Here you find 9 films with (100) faces that contain molybdenum with their mean nearest-neighbour distance and surface energy, all calculated with PET-OMAD-S using UPET.

| crystal | crystal structure | film | mean nearest-neighbour distance (Å) | surface energy (J/m²) |
|---|---|---|---|---|
| W2Mo3(100) | C2/m | 19.4 Å | 2.649 | 3.22 |
| NbMo(100) | Cmmm | 6.5 Å | 2.640 | 3.14 |
| TaWMo(100) | Fmm2 | 4.8 Å | 2.610 | 3.57 |
| WMo(100) | Cmmm | 6.3 Å | 2.598 | 3.90 |
| NbWMoSi6(100) | Fmm2 | 6.8 Å | 2.556 | 2.17 |
| TiMoSi2Ge2(100) | C2 | 4.2 Å | 2.552 | 1.50 |
| Ag2Mo3(100) | C2/m | 6.8 Å | 2.505 | 2.75 |
| CoNiCuMo(100) | I-4m2 | 7.2 Å | 2.419 | 2.60 |
| MoP2(100) | C2/m | 11.1 Å | 2.392 | 1.70 |

- No crystal in the table has a surface energy above that of WMo(100) (3.90 J/m²) or below that of TiMoSi2Ge2(100) (1.50 J/m²).
- A higher surface energy tends to come with a larger mean nearest-neighbour distance here, although the pattern is not strict.
- Compare WMo(100) with W2Mo3(100): with surface energy values of 3.90 J/m² and 3.22 J/m², the surface energy of WMo(100) is higher. Its mean nearest-neighbour distance, however, is smaller, at 2.598 Å against 2.649 Å.
- I split the table into the 4 crystals that contain tungsten and the remaining ones. Their mean surface energies are 3.21 J/m² and 2.34 J/m².